I calculated the minimum direct gaps of 10 crystals of three elements with RPBE, using VASP, and put the results in the table below. All geometries had been relaxed with PBEsol before I ran these calculations. The mean atomic mass in the table is taken from the formula and is not a calculation result.

| crystal | structure | minimum direct gap (eV) | mean atomic mass (u) |
|---|---|---|---|
| Pb2TeSe | R-3m | 0.57 | 155 |
| Al3Ga2Sb5 | C2 | 1.03 | 83 |
| Lu3InN4 | C2/m | 1.65 | 87 |
| CaCrO4 | I4_1/amd | 2.32 | 26 |
| ScAlN2 | R-3m | 2.61 | 25 |
| LiNbO3 | R3c | 3.50 | 30 |
| Mg3ZnO4 | C2/m | 3.78 | 25 |
| Ca2GeO4 | P2_1/c | 4.28 | 31 |
| AlBN2 | Pmn2_1 | 4.58 | 16 |
| ScAlO3 | R3c | 4.93 | 24 |

Crystals with a larger minimum direct gap mostly have a lower mean atomic mass, though not in every case. One case that doesn't fit is Ca2GeO4 compared with ScAlN2. The minimum direct gap of Ca2GeO4 is 4.28 eV and that of ScAlN2 is 2.61 eV, but the mean atomic mass of Ca2GeO4 (31 u) is higher than the 25 u of ScAlN2. The 5 crystals that contain oxygen have a mean minimum direct gap of 3.76 eV, the others one of 2.09 eV. ScAlO3 has the largest minimum direct gap in the table at 4.93 eV, and Pb2TeSe has the smallest minimum direct gap at 0.57 eV.